For 11 sheets that contain selenium, the ionisation energy and band gap were calculated with optB88-vdW, using CP2K 2026.2, and are collected in the table.

| crystal | form | ionisation energy (eV) | band gap (eV) |
|---|---|---|---|
| BiSb3Se6 | single layer | 5.9 | 0.687 |
| SbAsTe2Se | single layer | 5.2 | 0.722 |
| W3Se4S2 | single layer | 5.3 | 1.632 |
| ZrSnSe2S2 | single layer | 6.1 | 0.000 |
| Mo2SeS3 | 2 layers | 5.3 | 1.035 |
| HfSeS | 3 layers | 6.1 | 0.675 |
| Pb8SeS7 | single layer | 4.6 | 1.739 |
| Pb2SeS | single layer | 4.6 | 1.554 |
| PtSeS | 4 layers | 5.6 | 0.332 |
| Bi5SbSe9 | single layer | 6.0 | 0.840 |
| WSe2 | single layer | 5.3 | 1.519 |

In general, the band gap is smaller where the ionisation energy is higher. An exception is seen for W3Se4S2 and SbAsTe2Se: W3Se4S2 has the higher ionisation energy of the two (5.3 eV against 5.2 eV), yet its band gap is larger (1.632 eV against 0.722 eV). Another exception is found for Bi5SbSe9 and PtSeS. Although Bi5SbSe9 has the higher ionisation energy (6.0 eV against 5.6 eV), its band gap of 0.840 eV is larger than that of PtSeS (0.332 eV).